This exercise uses 9 crystals of the NiAs type. Their lattice parameter a and density of states near the Fermi level come from calculations with TPSS in VASP. The mean atomic mass does not come from the calculations. It is found from the formula alone.

\begin{tabular}{lrrr}
\hline
crystal & mean atomic mass (u) & a (Å) & DOS within 0.2 eV of the Fermi level (states/eV per atom) \\
\hline
TaS & 107 & 3.2308 & 0.61 \\
NbAs & 84 & 3.3860 & 0.37 \\
AlSb & 74 & 4.0758 & 0.39 \\
NiSe & 69 & 3.6801 & 0.63 \\
NbP & 62 & 3.3042 & 0.41 \\
NbN & 53 & 2.9450 & 0.28 \\
GaP & 50 & 3.5978 & 0.37 \\
NiS & 45 & 3.4352 & 0.65 \\
TiS & 40 & 3.2401 & 0.55 \\
\hline
\end{tabular}

Sort the crystals by lattice parameter a. The density of states near the Fermi level then rises and falls without a clear trend. Consider NbN 2.9450 Å, NbP 3.3042 Å, NbAs 3.3860 Å. Only one element is replaced, by the next one down the group. The lattice parameter a goes up every time.